### Calculated electron mean free path at 300 K, product of resistivity and mean free path, Drude plasma energy and phonon-limited resistivity at 300 K for crystals of space group P3m1

For 8 crystals of space group P3m1, the electron mean free path at 300 K, product of resistivity and mean free path, Drude plasma energy and phonon-limited resistivity at 300 K were calculated with PBEsol using the unnamed code. The values are given below.

```
crystal,electron mean free path at 300 K (nm),resistivity × mean free path (×10⁻¹⁶ Ω m²),Drude plasma energy (eV),resistivity from phonons at 300 K (μΩ cm)
NiRhRu2,5,5.6,6.50,12.02
TaNbMo,7,5.7,7.60,9.69
NiCuRu2,5,6.9,5.56,15.36
Cu3AgPt2,29,8.6,6.95,3.30
CuAuPd2,18,8.7,5.75,5.95
Al3NiCu,30,14.4,5.66,4.93
ZrHf2C2N,15,15.3,5.37,10.76
Al3CuIr,24,16.6,5.10,7.63
```

Where a crystal has a longer electron mean free path at 300 K than another, its phonon-limited resistivity at 300 K is in most cases lower. Exceptions exist, such as Al3NiCu compared with Cu3AgPt2. The electron mean free path at 300 K of Al3NiCu (30 nm) is longer than that of Cu3AgPt2 (29 nm), but its phonon-limited resistivity at 300 K (4.93 μΩ cm) is higher than 3.30 μΩ cm. Of the crystals listed, 5 contain copper. Their mean electron mean free path at 300 K is 21 nm, against 9 nm for the remainder.